We ran r2SCAN calculations in VASP for 8 crystals of space group I4/mcm that contain fluorine. The table shows the resulting lattice parameter a and minimum direct gap.

```
crystal    a (Å)  minimum direct gap (eV)
KHF2      5.6071                     8.07
K3SeO4F   7.2760                     4.95
Na3SeO4F  6.4687                     4.49
KClF4     6.0607                     4.05
KBrF4     6.1419                     3.77
KIF4      6.3082                     3.46
Tl3SeO4F  7.5471                     3.34
AgAuF4    5.7026                     1.11
```

Of all entries, Tl3SeO4F has the largest lattice parameter a, 7.5471 Å. KHF2 has the smallest one, 5.6071 Å. In these crystals, lattice parameter a and minimum direct gap do not appear to be related in any clear way.

In the series KClF4 6.0607 Å, KBrF4 6.1419 Å, KIF4 6.3082 Å, each heavier element gives a larger value of lattice parameter a. 3 crystals in the table contain selenium. Their mean lattice parameter a is 7.0973 Å, compared with 5.9641 Å for the remaining ones.